Below are the density of states near the Fermi level and work function of 13 films that contain tantalum, all calculated in SIESTA at the PBE level. Each structure was first relaxed with PBEsol.

| crystal | crystal structure | film | DOS within 0.2 eV of the Fermi level (states/eV per atom) | work function (eV) |
|---|---|---|---|---|
| TaCo2Mo(110) | Pmmm | 6.5 Å | 1.28 | 4.4 |
| Ta2W3(010) | Fmmm | 4.6 Å | 1.25 | 4.4 |
| TaNbAl6(010) | C2/m | 5.7 Å | 0.67 | 4.1 |
| Ta3CN2(010) | Amm2 | 18.3 Å | 0.35 | 4.1 |
| TiTaSi2Ge2(100) | C2 | 6.4 Å | 0.54 | 4.1 |
| TaAlCo2(110) | P4/mmm | 3.9 Å | 1.00 | 4.0 |
| TiTaC2(11-20) | R-3m | 6.2 Å | 0.58 | 3.7 |
| Ta2W3Si10(110) | – | 11 Å, Ta at the surface | 0.51 | 3.6 |
| ZrTaCu(100) | I4mm | 7.2 Å | 1.04 | 3.4 |
| TaNbC2(11-20) | P-6m2 | 6.1 Å | 0.41 | 3.3 |
| Zr3TaW2C6(11-20) | – | 9 Å, Ta at the surface | 0.50 | 3.1 |
| TaNb2CN2(010) | Imm2 | 4.4 Å | 0.36 | 2.9 |
| Zr2Ta3C5(001) | – | 11 Å, Zr at the surface | 0.33 | 2.8 |

- Where the work function is larger, the density of states near the Fermi level tends to be higher too.
- Ta3CN2(010) goes against this: its work function is larger than that of ZrTaCu(100) (4.1 eV against 3.4 eV), yet its density of states near the Fermi level is lower (0.35 states/eV per atom against 1.04 states/eV per atom).
- For the 6 crystals that contain carbon, the density of states near the Fermi level averages 0.42 states/eV per atom. For the others it averages 0.90 states/eV per atom.
- At the extremes of density of states near the Fermi level stand TaCo2Mo(110) with 1.28 states/eV per atom and Zr2Ta3C5(001) with 0.33 states/eV per atom.